### The density and lattice parameter a of crystals of space group C222 that contain carbon as calculated

Using UPET with PET-OMAD-S, the density and lattice parameter a were calculated for 8 crystals of space group C222 that contain carbon, and the table below presents them side by side. While the other values are calculated, the mean atomic mass simply follows from the chemical formula of each crystal.

```
crystal   density (g/cm³)   a (Å)  mean atomic mass (u)
Si3GeC2               3.8  4.7192                  30.2
Sn2Se6C               4.1  6.4218                  80.4
Ti8CN3                4.8  5.8355                  36.4
Nb8CN5                8.3  6.1920                  58.9
Ti2CO6                2.5  5.4670                  22.6
Si10SnC               3.0  5.3508                  34.3
Nb8C3N3               8.1  6.2186                  58.7
TiTaSiC3              6.5  4.6426                  48.8
```

The table suggests that the lattice parameter a follows the mean atomic mass in the same direction, so that a higher mean atomic mass generally goes along with a larger lattice parameter a. Compare TiTaSiC3 with Ti2CO6: TiTaSiC3 has the higher mean atomic mass, 48.8 u against 22.6 u, while its lattice parameter a of 4.6426 Å is smaller than the 5.4670 Å of Ti2CO6. The two ends of the table in lattice parameter a are Sn2Se6C, with 6.4218 Å, and TiTaSiC3, with 4.6426 Å, the former having the largest lattice parameter a and the latter the smallest lattice parameter a.